Calculated densities of states near the Fermi level of crystals that contain tellurium

For 18 crystals that contain tellurium, the densities of states near the Fermi level were calculated with LDA using FLEUR, and the results are collected below. The geometries come from a prior relaxation with rVV10. The listed mean atomic mass derives from composition alone, not from the calculations.

| crystal | structure | mean atomic mass (u) | DOS within 0.2 eV of the Fermi level (states/eV per atom) |
|---|---|---|---|
| Ba2Bi2Te5 | P-3m1 | 147.85 | 1.103 |
| HgSnTeSe | R3m | 131.47 | 0.434 |
| ReTeSe | P-3m1 | 130.93 | 1.127 |
| GeBi2Te2Se2 | R-3m | 129.10 | 0.139 |
| NbSbTe4 | P-6m2 | 120.84 | 0.878 |
| MoTe2 | CdI2 type | 117.05 | 0.428 |
| SnTeSe | P-3m1 | 108.43 | 0.550 |
| TaMoTeSe3 | P3m1 | 106.90 | 0.492 |
| TaNbTeSe3 | P3m1 | 106.39 | 0.954 |
| Ga2Ge2Te5 | P-3m1 | 102.52 | 0.445 |
| GeTe | zinc blende | 100.11 | 0.202 |
| Re2TeS3 | P3m1 | 99.37 | 0.855 |
| ZrWTe2S2 | P-6m2 | 99.06 | 0.591 |
| V2Ge2Te5 | P-3m1 | 98.35 | 0.915 |
| Ga2Te2Se | R-3m | 94.72 | 0.415 |
| TiWTe2S2 | P-6m2 | 91.84 | 0.676 |
| FeTe | P4/nmm | 91.72 | 0.881 |
| TiTeS | P-6m2 | 69.18 | 0.825 |

Compared across the table, density of states near the Fermi level and mean atomic mass follow no evident pattern. The density of states near the Fermi level is highest for ReTeSe, at 1.127 states/eV per atom, and lowest for GeBi2Te2Se2, at 0.139 states/eV per atom. The 4 crystals that contain germanium have a mean density of states near the Fermi level of 0.425 states/eV per atom, the others one of 0.729 states/eV per atom.